For 6 crystals of the WC type, the formation energy, lattice parameter c and mean nearest-neighbour distance were calculated with revPBE using ABINIT and are given below. The mean atomic mass is not a calculated result but follows directly from the formula.

```
crystal  formation energy (eV/atom)  mean atomic mass (u)   c (Å)  mean nearest-neighbour distance (Å)
BeAl                          0.313                  18.0  4.0771                               2.5699
VN                           -1.040                  32.5  2.6562                               2.0708
NbN                          -1.016                  53.5  2.8919                               2.2432
NbP                          -0.992                  61.9  3.3450                               2.5548
TaN                          -1.010                  97.5  2.9066                               2.2424
WN                            0.063                  98.9  2.9135                               2.2084
```

Of the crystals listed, BeAl has the largest lattice parameter c (4.0771 Å) and VN the smallest (2.6562 Å). As a tendency, the formation energy is higher for the crystals with a larger lattice parameter c.

NbP and WN run against this tendency. The lattice parameter c is 3.3450 Å for NbP and 2.9135 Å for WN, but the formation energy of NbP, -0.992 eV/atom, is lower than that of WN, 0.063 eV/atom. The series VN 2.6562 Å, NbN 2.8919 Å, TaN 2.9066 Å differs in one element only, taken down its group, and the lattice parameter c increases throughout.